**Crystals of space group Pm-3m that contain sulfur: band gaps**

The following table collects calculated band gaps for 7 crystals of space group Pm-3m that contain sulfur. We obtain them with LAK in VASP. The crystal structures come from an earlier relaxation with PBE. We take the mean atomic mass from the chemical formula. No calculation is needed for it.

```
crystal  mean atomic mass (u)  band gap (eV)
Mg3PbS4                 51.04          0.000
Mg3ZnS4                 33.32          0.934
Zn4Se3S                 66.31          0.000
Mg4Se3S                 45.77          2.718
Sn4Se3S                 92.98          0.000
Cd4Se3S                 89.83          0.353
Mg3CdS4                 39.20          1.503
```

If we average over the 4 crystals that contain magnesium, we obtain a band gap of 1.289 eV. The remaining crystals give 0.118 eV. When we move to crystals whose mean atomic mass is higher, the band gap mostly becomes smaller. Mg4Se3S runs against this tendency: its mean atomic mass is higher than that of Mg3ZnS4 (45.77 u against 33.32 u), yet its band gap is larger (2.718 eV against 0.934 eV).